## Computed density of states near the Fermi level, volume per atom and density of crystals that contain platinum

All values in the table come from r2SCAN calculations in VASP, and they cover the density of states near the Fermi level, volume per atom and density of 15 crystals that contain platinum.

| crystal | DOS within 0.2 eV of the Fermi level (states/eV per atom) | volume per atom (Å³) | density (g/cm³) |
|---|---|---|---|
| Fe2Co2Pt (R3m) | 0.798 | 12.5 | 11.3 |
| CoPd2PtSi4 (Pm) | 0.265 | 14.0 | 8.6 |
| ZrNi2PtSi4 (Pm) | 0.372 | 14.6 | 7.4 |
| Al6CuPt2 (P-3m1) | 0.328 | 16.7 | 6.8 |
| Ni3PtSiGe (P3m1) | 0.533 | 12.0 | 10.9 |
| Fe3Ni3Pt2 (P-4m2) | 0.713 | 12.5 | 12.2 |
| TaPt2Mo5 (P-4m2) | 1.018 | 15.8 | 13.8 |
| CoNiPdPt (P2/m) | 0.794 | 13.3 | 13.1 |
| PtSi2 (Pnnm) | 0.312 | 16.0 | 8.7 |
| NbPt (R-3m) | 0.740 | 16.4 | 14.6 |
| Nb6AuPt (Pm-3) | 1.151 | 17.5 | 11.3 |
| LiPt3B (P6/mmm) | 0.290 | 14.3 | 14.0 |
| MnPtSi (half-Heusler) | 0.470 | 16.5 | 9.3 |
| Pt3Pb (Cu3Au type) | 0.262 | 17.2 | 19.1 |
| Co2Pt2SiGe3 (Pm) | 0.177 | 14.3 | 11.0 |

Between the density of states near the Fermi level and the density there is no clear connection in these results. With 0.265 states/eV per atom for CoPd2PtSi4 and 0.262 states/eV per atom for Pt3Pb, the density of states near the Fermi level is close, but the density comes out at 8.6 g/cm³ and 19.1 g/cm³ respectively.